**Films with (100) faces: electron affinity and ionisation energy**

Electron affinity and ionisation energy were calculated for 14 films with (100) faces with LDA in VASP and are collected below. Input structures: relaxed with PBE.

| crystal | crystal structure | film | electron affinity (eV) | ionisation energy (eV) |
|---|---|---|---|---|
| HfO2(100) | Pca2_1 | 5.3 Å | 3.8 | 7.63 |
| LiGeBO4(100) | I-4 | 4.6 Å | 3.5 | 7.25 |
| CsAlBr4(100) | Pnma | 12.6 Å | 2.9 | 6.98 |
| TiWO5(100) | Pmn2_1 | 9.5 Å | 5.9 | 6.91 |
| AlB2N3(100) | Imm2 | 4.1 Å | 4.7 | 5.79 |
| CdBiS2Br(100) | C2/m | 13.2 Å | 4.6 | 5.35 |
| Si2GeC(100) | Pmn2_1 | 3.4 Å | 4.3 | 5.08 |
| SnPb4S5(100) | I4/mmm | 8.5 Å | 3.7 | 4.77 |
| GaInSbAs(100) | Pmm2 | 19.7 Å | 4.7 | 4.76 |
| Na4ZrCO6(100) | C2 | 14.0 Å | 1.8 | 4.75 |
| Si5Ge3C2(100) | I-4m2 | 3.6 Å | 4.6 | 4.67 |
| Na4MgTe2Cl2(100) | I4/mmm | 8.8 Å | 3.5 | 4.53 |
| CuBiTeO(100) | P4/nmm | 8.1 Å | 4.0 | 4.14 |
| Y2ScInN4(100) | I-4m2 | 7.2 Å | 3.0 | 4.04 |

TiWO5(100) has the largest electron affinity in the table, 5.9 eV. Na4ZrCO6(100) has the smallest, 1.8 eV. Electron affinity versus ionisation energy: no discernible pattern. Pair SnPb4S5(100)/Na4ZrCO6(100). Ionisation energy: 4.77 eV/4.75 eV, nearly equal. Electron affinity: 3.7 eV/1.8 eV, clearly apart.